A table of minimum direct gap and electronic permittivity for crystals of two elements

Listed below are 11 crystals of two elements with their minimum direct gap and electronic permittivity, each worked out in the unnamed code with r2SCAN+D4.

```
crystal            minimum direct gap (eV)  electronic relative permittivity
ZnS (zinc blende)                      2.8                             5.432
ZnS (P6_3mc)                           2.8                             5.413
ZnS (wurtzite)                         2.8                             5.384
ZnO2 (Pa-3)                            3.0                             3.791
AcI3 (P6_3/m)                          3.3                             4.567
CdF2 (fluorite)                        4.3                             2.648
AcBr3 (P6_3/m)                         4.6                             3.758
Si3N4 (P6_3/m)                         5.2                             3.997
CsCl (rock salt)                       5.5                             2.336
AcCl3 (P6_3/m)                         5.6                             3.263
SiO2 (P4_2/mnm)                        6.6                             3.245
```

The series AcCl3 5.6 eV, AcBr3 4.6 eV, AcI3 3.3 eV changes only one element, each time to the next one down the group, and the minimum direct gap goes down every time. As a rule of thumb, the electronic permittivity tends to be lower where the minimum direct gap is larger. There are exceptions. Not every crystal fits, though. Si3N4 has a larger minimum direct gap than CdF2 (5.2 eV against 4.3 eV), yet a higher electronic permittivity (3.997 against 2.648). SiO2 is a further exception. Its minimum direct gap is larger than that of CsCl (6.6 eV against 5.5 eV), yet its electronic permittivity is higher than that of CsCl (3.245 against 2.336). Taking the 4 crystals that contain zinc on their own, their minimum direct gap averages 2.8 eV. For the remaining crystals the mean is 5.0 eV.